Using SIESTA with revPBE, we computed the density, minimum direct gap and mean nearest-neighbour distance of 16 crystals of two elements, and the table reports the results.

```
crystal  structure  density (g/cm³)  minimum direct gap (eV)  mean nearest-neighbour distance (Å)
WO3         P4/ncc             6.59                      0.5                               1.8395
In2O3         R-3c             6.69                      0.9                               2.1855
ZnO       P4_2/mnm             5.15                      1.1                               1.9808
B4C           R-3m             2.42                      1.5                               1.6289
TiO2      fluorite             4.61                      1.8                               2.1065
SiO2      fluorite             4.05                      1.9                               2.0001
ZnO      rock salt             6.61                      2.2                               2.1703
GeO2        C222_1             3.40                      3.0                               1.7836
Si3N4        Fd-3m             3.89                      3.3                               1.8260
HfO2      fluorite            10.43                      3.8                               2.2160
AlN       wurtzite             3.17                      4.1                               1.9079
ZnF2      P4_2/mnm             4.50                      4.1                               2.0952
Si3N4       P6_3/m             3.08                      4.3                               1.7546
SiO2        P6_222             2.34                      5.9                               1.6370
SiO2      I4_1/amd             3.70                      6.0                               1.7772
BN        wurtzite             3.43                      8.3                               1.5717
```

The values of the density span a range between SiO2 (P6_222), at 2.34 g/cm³, and HfO2, at 10.43 g/cm³. In general, the mean nearest-neighbour distance is larger where the density is higher, with some exceptions.

Compared with SiO2 (fluorite), WO3 has a higher density (6.59 g/cm³ versus 4.05 g/cm³) but a mean nearest-neighbour distance that is smaller (1.8395 Å versus 2.0001 Å), contrary to the general tendency. The tendency likewise fails for SiO2 (I4_1/amd) and AlN. At 3.70 g/cm³, the density of SiO2 (I4_1/amd) is higher than the 3.17 g/cm³ of AlN, while its mean nearest-neighbour distance, at 1.7772 Å, is smaller than that of AlN (1.9079 Å). Taking only the 10 crystals that contain oxygen, the mean density comes to 5.36 g/cm³. Over all other entries it is 3.42 g/cm³.